The following table contains the maximum gap near the Fermi level and defect formation energy of 9 point defects in crystals that contain lanthanum. None of the values are measured. They were obtained from calculations with r2SCAN in VASP 6.6.1.

```
crystal,crystal structure,defect,max. gap near the Fermi level (eV),defect formation energy (eV)
LaYAl2O6,Imm2,"Al-on-Y antisite, cell of 40 atoms",4.892,4.4
LaYO3,R32,"La-on-Y antisite, cell of 40 atoms",4.412,0.4
LaOF,R-3m,"La vacancy, cell of 23 atoms",4.152,14.7
LaNbO4,I4_1/a,"Ar interstitial, cell of 25 atoms",3.873,4.9
La2Ti2O7,Fd-3m,"Li interstitial, cell of 45 atoms",3.437,0.3
Ba2LaTaO6,R-3,"O vacancy, cell of 29 atoms",2.981,6.8
LaBi2IO4,P4/mmm,"I vacancy, cell of 31 atoms",1.364,2.5
LaBi2ClO4,P4/mmm,"Cl interstitial, cell of 33 atoms",1.327,2.8
LaGaSe2O,Pca2_1,"O vacancy, cell of 39 atoms",0.860,6.0
```

The values of maximum gap near the Fermi level span the interval between the O vacancy in LaGaSe2O, at 0.860 eV, and the Al-on-Y antisite in LaYAl2O6, at 4.892 eV. In this table, the maximum gap near the Fermi level and the defect formation energy show no clear relation to each other. The defects are neutral, and their energies refer to atoms exchanged with the pure elements.